Calculations with PET-MAD-S 1.6 in UPET give the maximum shift of a host atom and defect formation energy for each of the 13 point defects in crystals that contain molybdenum in the table.

```
crystal      crystal structure                                                           defect  max. shift of a host atom (Å)  defect formation energy (eV)
WMoC2                     Pmm2                                      W vacancy, cell of 31 atoms                            0.1                         5.075
Re3MoTe4S4                 R3m              S vacancy (next to 1 Mo and 2 Re), cell of 23 atoms                            0.1                         3.384
Hf2NbMoN4                P-6m2                              Mo-on-Hf antisite, cell of 32 atoms                            0.1                         2.825
W2MoSeS5                     –                 S vacancy (site 3 of 5), sheet, cell of 26 atoms                            0.1                         2.811
Ti2WMoSi4                 Pmm2  Si vacancy (next to 2 Mo, 6 Si, 2 Ti and 2 W), cell of 31 atoms                            0.3                         2.480
Mo3B2                   P4/mbm                                 B interstitial, cell of 31 atoms                            0.4                         2.287
Mo3Si                    Pm-3n                                 N interstitial, cell of 33 atoms                            0.4                         1.937
Al10WMo                   P312                 W-on-Al antisite (site 4 of 5), cell of 36 atoms                            0.0                         0.930
NbMo2CN2                  P3m1                       Mo vacancy (next to 6 N), cell of 23 atoms                            0.1                         0.755
W3MoN4                      Cm                        N vacancy (next to 6 W), cell of 23 atoms                            0.1                         0.594
HfTiMo2Si4                C2/m                                 B interstitial, cell of 33 atoms                            0.3                        -0.332
ZrTi3Mo4Si8                 C2               Ti-on-Mo antisite (next to 6 Si), cell of 32 atoms                            0.4                        -0.823
WMoN2                     Pmm2                                     Mo vacancy, cell of 31 atoms                            0.1                        -1.692
```

In this table, the defect formation energy and the maximum shift of a host atom show no clear relation to each other. No crystal in the table has a defect formation energy above that of the W vacancy in WMoC2, which is 5.075 eV, and none has one below that of the Mo vacancy in WMoN2, which is -1.692 eV. The defects are neutral, and their energies are for atoms exchanged with the pure elements.